The following table summarizes calculated density, formation energy and volume per atom for 9 crystals of space group C222 that contain germanium. The calculations employed r2SCAN as implemented in GPAW 26.7.0.

```
crystal	density (g/cm³)	formation energy (eV/atom)	volume per atom (Å³)
Ti2GeO6	2.6	-2.672	18.8
Si2GeO6	2.8	-2.490	14.7
TiGe2O6	3.0	-2.165	17.7
Sc4GeSnTe8	5.5	-0.974	30.1
TiTaSi3Ge	7.3	-0.431	14.7
ZrTi2TaSi4Ge4	6.8	-0.421	15.6
TaNb2Ge6	9.2	-0.302	16.1
Si3GeC2	3.7	0.206	13.4
Ge5Pb3	8.5	0.293	23.9
```

Within this table, no clear relation between the volume per atom and the formation energy is apparent. The largest volume per atom in the table, 30.1 Å³, belongs to Sc4GeSnTe8, and the smallest, 13.4 Å³, to Si3GeC2.